Work function and mean nearest-neighbour distance for a set of films that contain magnesium

Calculations with PBE in VASP 6.6.1 supply the work function and mean nearest-neighbour distance of 9 films that contain magnesium, and these values make up the table below.

\begin{tabular}{lrrrr}
\hline
crystal & crystal structure & film & work function (eV) & mean nearest-neighbour distance (Å) \\
\hline
MgPtO2(11-20) & R-3m & 8.9 Å & 4.4 & 1.9567 \\
MgB2(11-20) & P6/mmm & 7.7 Å & 4.4 & 1.9293 \\
Mg2Ni7S6(10-11) & – & 12 Å, Mg at the surface & 4.4 & 2.2614 \\
Mg2In7(111) & – & 10 Å, Mg at the surface & 4.0 & 3.1175 \\
MgZrN2(10-10) & R-3m & 5.6 Å & 3.9 & 2.0111 \\
Mg2Sc3Ag5(110) & – & 12 Å, Mg at the surface & 3.7 & 2.9032 \\
KMg2(110) & – & 11 Å, Mg at the surface & 3.1 & 3.7015 \\
Li3Mg2(001) & C2/m & 8.9 Å & 3.1 & 2.8698 \\
CaLiMg2(110) & P4/mmm & 5.1 Å & 2.8 & 3.1386 \\
\hline
\end{tabular}

The mean nearest-neighbour distance and the work function tend to move in opposite directions: where the mean nearest-neighbour distance is larger, the work function is mostly smaller. The tendency does not hold in every case. Compare Mg2In7(111) and Li3Mg2(001): the former has the larger mean nearest-neighbour distance (3.1175 Å against 2.8698 Å), but its work function is larger (4.0 eV against 3.1 eV). With mean nearest-neighbour distances of 3.1175 Å and 3.1386 Å, Mg2In7(111) and CaLiMg2(110) are almost alike in this respect, yet the work function is 4.0 eV for the one and 2.8 eV for the other.